### Calculated elastic constant C44 and transverse speed of sound of crystals of space group P-3m1

We begin with a table of 14 crystals of space group P-3m1, giving the elastic constant C44 and transverse speed of sound of each as calculated with PET-OMat-S+D3(BJ) in the program UPET.

```
crystal    C44 (GPa)  transverse speed of sound (km/s)
Mg3Bi2            18                              1.58
K3Cr2AgO8          8                              1.91
Hf2CN4            16                              1.98
Mg3Sb2            21                              2.15
K3LiCr2O8         11                              2.29
Na2PdC2            9                              2.50
K3Cr2CuO8         15                              2.57
Mg3As2            31                              2.78
CaMg2Se3          48                              3.21
YIn5N6            82                              3.41
Mg3P2             38                              3.74
Y2InN3            85                              3.75
CaMg2S3           55                              4.28
YSc2N3           145                              5.36
```

As a general tendency, where the transverse speed of sound is higher, the elastic constant C44 is higher too. This does not hold for every pair. Although the transverse speed of sound of Na2PdC2 (2.50 km/s) is higher than that of Mg3Bi2 (1.58 km/s), the elastic constant C44 of Na2PdC2 is lower: 9 GPa against 18 GPa. If we group together the 3 crystals that contain yttrium, their transverse speeds of sound average 4.17 km/s. The other crystals average 2.64 km/s.